# Maximum atomic spin moment and density of states near the Fermi level calculated for point defects in crystals that contain titanium

The table gives the maximum atomic spin moment and density of states near the Fermi level calculated for 15 point defects in crystals that contain titanium. The calculations were performed with VASP 6.6.1 at the r2SCAN level. Prior to these calculations, all structures were relaxed at the PBE level.

```
crystal    crystal structure                                      defect  max. spin moment of an atom (μB)  DOS within 0.4 eV of the Fermi level (states/eV per atom)
TiNbCo4                F-43m                Ti vacancy, cell of 23 atoms                              1.68                                                       1.21
Ti4Cr2CN               P-3m1                 C vacancy, cell of 31 atoms                              2.90                                                       0.67
Ti4Al11Ni               P4mm  Al vacancy (site 7 of 7), cell of 31 atoms                              0.65                                                       0.49
TiMoN2                  P3m1   N vacancy (site 2 of 4), cell of 31 atoms                              0.58                                                       0.44
ZrHfTi2N4              I-4m2                   V-doped, cell of 32 atoms                              0.00                                                       0.44
TiVSi4                P2_1/m                  Cr-doped, cell of 24 atoms                              2.25                                                       0.37
Ti2VCN2                P-3m1                  Bi-doped, cell of 24 atoms                              1.71                                                       0.37
TiCrCN                   R3m                 C vacancy, cell of 27 atoms                              2.48                                                       0.35
HfTi2CN2              I4/mmm                   V-doped, cell of 30 atoms                              1.70                                                       0.34
Ti3TaSi8                C222                  Mn-doped, cell of 24 atoms                              2.49                                                       0.30
TiSe2                      –            V-doped, sheet, cell of 36 atoms                              1.52                                                       0.25
TiHClO                  Pmm2                                       25% S                              1.50                                                       0.24
NaTiO2                  R-3m         Na-on-Ti antisite, cell of 28 atoms                              0.60                                                       0.22
TiWCN                   P3m1                                      25% Zr                              0.76                                                       0.15
TiBr3                      –                             16.7% Te, sheet                              0.52                                                       0.14
```

Within this set, the maximum atomic spin moment and the density of states near the Fermi level appear to be unrelated. Of all entries, the C vacancy in Ti4Cr2CN shows the largest maximum atomic spin moment (2.90 μB) and V-doped ZrHfTi2N4 the smallest (0.00 μB).